Calculated shear modulus, maximum zone-centre phonon frequency without LO shift and minimum optical phonon frequency of crystals of three elements

This table summarises the shear modulus, maximum zone-centre phonon frequency without LO shift and minimum optical phonon frequency of 11 crystals of three elements. Each value comes from an r2SCAN calculation run in the unnamed plane-wave code.

| crystal | structure | shear modulus (GPa) | max. phonon at Γ, no LO shift (cm⁻¹) | min. optical phonon at Γ (cm⁻¹) |
|---|---|---|---|---|
| Hf2TaC3 | P-3m1 | 217.4 | 661.8 | 99.4 |
| NiRuSi2 | P2_1 | 106.6 | 439.0 | 143.8 |
| ZrGeO4 | I4_1/a | 98.1 | 794.0 | 169.3 |
| SrNbO3 | cubic perovskite | 89.9 | 608.0 | 98.5 |
| Hf2PC | P-3m1 | 86.3 | 532.6 | 126.2 |
| Ir4SiGe3 | R3 | 65.5 | 289.3 | 88.5 |
| LaTaO4 | P2/c | 63.1 | 793.1 | 101.7 |
| ScPtSb | half-Heusler | 60.4 | 227.6 | 153.7 |
| CdGeAs2 | I-42d | 31.0 | 261.9 | 46.7 |
| Ti2TaW | Heusler | 30.7 | 221.3 | 62.3 |
| PdSiGe | I-4m2 | 6.8 | 213.2 | 125.2 |

The highest shear modulus in the table belongs to Hf2TaC3, at 217.4 GPa, and the lowest to PdSiGe, at 6.8 GPa. On the whole, the shear modulus tends to rise with the maximum zone-centre phonon frequency without LO shift. The tendency does not hold for LaTaO4 and NiRuSi2. The maximum zone-centre phonon frequency without LO shift is 793.1 cm⁻¹ for LaTaO4 and 439.0 cm⁻¹ for NiRuSi2, while the shear modulus is 63.1 GPa and 106.6 GPa respectively, so the shear modulus of LaTaO4 is lower. The comparison of ZrGeO4 with Hf2TaC3 also runs counter to the trend. With 794.0 cm⁻¹, ZrGeO4 has the higher maximum zone-centre phonon frequency without LO shift (the value for Hf2TaC3 is 661.8 cm⁻¹), but its shear modulus of 98.1 GPa is lower than the 217.4 GPa obtained for Hf2TaC3.